Mean nearest-neighbour distance, formation energy and maximum zone-centre phonon frequency without LO shift computed for a set of crystals that contain gold

The values of mean nearest-neighbour distance, formation energy and maximum zone-centre phonon frequency without LO shift shown here for 8 crystals that contain gold were obtained from calculations with PET-MAD-S 1.6, run in UPET.

| crystal | structure | mean nearest-neighbour distance (Å) | formation energy (eV/atom) | max. phonon at Γ, no LO shift (cm⁻¹) |
|---|---|---|---|---|
| Au4SnSb | R3 | 2.854 | 0.0728 | 160 |
| In3AuP4 | Pmmm | 2.733 | 0.2830 | 208 |
| GaAuSe2 | I-42d | 2.473 | −0.3727 | 236 |
| Mg2GaAuS4 | I-42m | 2.355 | −1.0707 | 354 |
| HfZnAu2S4 | I-42m | 2.388 | −0.7104 | 372 |
| Au2SiPbS4 | I222 | 2.296 | −0.4729 | 482 |
| Li2AlAuN2 | Pmn2_1 | 2.020 | −0.4950 | 782 |
| BaAlAuH6 | F-43m | 1.949 | −0.1529 | 1235 |

On the whole, maximum zone-centre phonon frequency without LO shift and mean nearest-neighbour distance move in opposite directions here: where the maximum zone-centre phonon frequency without LO shift is higher, the mean nearest-neighbour distance is mostly smaller. A departure from this pattern is seen for HfZnAu2S4 and Mg2GaAuS4. Their maximum zone-centre phonon frequencies without LO shift are 372 cm⁻¹ and 354 cm⁻¹, so HfZnAu2S4 has the higher maximum zone-centre phonon frequency without LO shift, but the mean nearest-neighbour distances are 2.388 Å and 2.355 Å, so the mean nearest-neighbour distance of HfZnAu2S4 is larger. Of all the entries, BaAlAuH6 reaches the highest maximum zone-centre phonon frequency without LO shift and Au4SnSb the lowest, with 1235 cm⁻¹ and 160 cm⁻¹ respectively.